## Band gap and effective electron mass of crystals that contain gallium

For 13 crystals that contain gallium, we calculate the band gap and effective electron mass with PBE+D3(BJ), running the calculations in GPAW 26.7.0, and collect the results in the table below. Before these calculations, PBE relaxes the crystal structures.

\begin{tabular}{lrr}
\hline
crystal & band gap (eV) & electron mass (mₑ) \\
\hline
GaBP2 (P3m1) & 0.4 & 0.32 \\
GaInBi2O6 (R3) & 3.0 & 1.68 \\
LiGaC (P6\_3/mmc) & 1.1 & 0.27 \\
Ga3In3As2P4 (Cm) & 0.3 & 0.03 \\
AlGa3S6 (Cm) & 1.1 & 0.18 \\
AlGa7As5P3 (Cm) & 0.8 & 0.06 \\
GaIn3O6 (Cm) & 1.0 & 0.17 \\
Lu2AlGaO6 (R3) & 4.0 & 0.37 \\
GaIn2BiO6 (R3) & 1.6 & 0.59 \\
Al3Ga3In2N8 (P-4) & 1.7 & 0.18 \\
LuGaO3 (R3c) & 3.0 & 0.35 \\
Al3GaO6 (Cm) & 3.6 & 0.36 \\
Ga3InO6 (Cm) & 1.3 & 0.18 \\
\hline
\end{tabular}

Where the band gap is larger, the effective electron mass tends to be larger too. The trend does not hold for AlGa3S6 and GaBP2. The band gap of AlGa3S6 (1.1 eV) exceeds that of GaBP2 (0.4 eV), while the effective electron mass of AlGa3S6 (0.18 mₑ) is smaller than the 0.32 mₑ of GaBP2.

LuGaO3 likewise defies the tendency when set against GaIn2BiO6. Its band gap reaches 3.0 eV, while GaIn2BiO6 stops at 1.6 eV. Yet the effective electron mass of LuGaO3, 0.35 mₑ, is smaller than that of GaIn2BiO6, 0.59 mₑ. Lu2AlGaO6 has the largest band gap in the table, 4.0 eV, while Ga3In3As2P4 has the smallest, 0.3 eV. Split the table in two: 3 crystals contain phosphorus and average a band gap of 0.5 eV, and the remaining ones average 2.1 eV.